**Density and mean nearest-neighbour distance across crystals of space group Ama2**

Below are 10 crystals of space group Ama2 with their density and mean nearest-neighbour distance, each calculated with PET-OMAD-S using UPET 0.3.1.

```
crystal     density (g/cm³)  mean nearest-neighbour distance (Å)
Si2GeC                3.816                                 1.95
AlGaIn2N4             6.067                                 1.96
SiGe                  3.936                                 2.38
ZnAl2Se4              4.379                                 2.39
CdCu2SnSe4            5.820                                 2.43
InAgS2                4.960                                 2.45
NbV2As                7.925                                 2.47
ZnAu2SnSe4            7.233                                 2.49
WMo                  14.752                                 2.58
GaInAg2Te4            5.930                                 2.68
```

The largest mean nearest-neighbour distance belongs to GaInAg2Te4, the smallest to Si2GeC. Where the mean nearest-neighbour distance is larger, the density is mostly higher as well. Compare InAgS2 and AlGaIn2N4: the mean nearest-neighbour distance is 2.45 Å against 1.96 Å, the density 4.960 g/cm³ against 6.067 g/cm³, so InAgS2 combines a larger mean nearest-neighbour distance with a density that is lower. The calculations say nothing about whether all of these crystals can be made. Some have been described only on paper.